## Ionisation energy, mean nearest-neighbour distance, surface energy and electron affinity of films with (0001) faces that contain nitrogen

For 6 films with (0001) faces that contain nitrogen, the ionisation energy, mean nearest-neighbour distance, surface energy and electron affinity given here were computed with PBEsol, using Quantum ESPRESSO.

| crystal | crystal structure | film | ionisation energy (eV) | mean nearest-neighbour distance (Å) | surface energy (J/m²) | electron affinity (eV) |
|---|---|---|---|---|---|---|
| Sn3N4(0001) | P6_3/m | 5.2 Å | 5.68 | 2.0107 | 1.7 | 5.63 |
| Ge3N4(0001) | P6_3/m | 6.2 Å | 6.27 | 1.7833 | 2.1 | 5.04 |
| Si3N4(0001) | P6_3/m | 4.4 Å | 5.89 | 1.6701 | 3.1 | 4.66 |
| Sr3AlN3(0001) | P6_3/m | 13.3 Å | 3.44 | 2.1480 | 0.6 | 2.87 |
| Sr3CrN3(0001) | P6_3/m | 10.4 Å | 2.50 | 2.0906 | 0.7 | 2.26 |
| Ba3GaN3(0001) | P6_3/m | 5.7 Å | 2.74 | 2.2161 | 0.4 | 1.95 |

Ordering the crystals by surface energy gives exactly the reverse of the sequence obtained by ordering them by mean nearest-neighbour distance. Of the crystals in the table, Si3N4(0001) has the highest surface energy, at 3.1 J/m², and Ba3GaN3(0001) has the lowest, at 0.4 J/m².